Computed minimum direct gap, effective hole mass, lattice parameter a and formation energy for crystals of space group I-42d that contain tellurium

This table lists 6 crystals of space group I-42d that contain tellurium. For each one it gives the minimum direct gap, effective hole mass, lattice parameter a and formation energy. All values were calculated with PBEsol in GPAW.

| crystal | minimum direct gap (eV) | hole mass (mₑ) | a (Å) | formation energy (eV/atom) |
|---|---|---|---|---|
| NaAlTe2 | 2.15 | 0.44 | 7.1818 | -0.623 |
| LiGaTe2 | 1.74 | 0.33 | 6.3342 | -0.582 |
| LiInTe2 | 1.48 | 0.35 | 6.4259 | -0.576 |
| NaGaTe2 | 1.45 | 0.36 | 7.1736 | -0.540 |
| CuBTe2 | 1.10 | 0.21 | 5.6198 | 0.139 |
| AlAgTe2 | 1.08 | 0.23 | 6.2727 | -0.295 |

The formation energy and the minimum direct gap mostly pull in opposite directions. The crystals with the higher formation energy tend to have the smaller minimum direct gap. The trend isn't perfect. Compare CuBTe2 with AlAgTe2. Formation energy: 0.139 eV/atom and -0.295 eV/atom. Minimum direct gap: 1.10 eV and 1.08 eV. So CuBTe2 has the higher formation energy, but its minimum direct gap is larger. The minimum direct gap runs from 1.08 eV for AlAgTe2 up to 2.15 eV for NaAlTe2.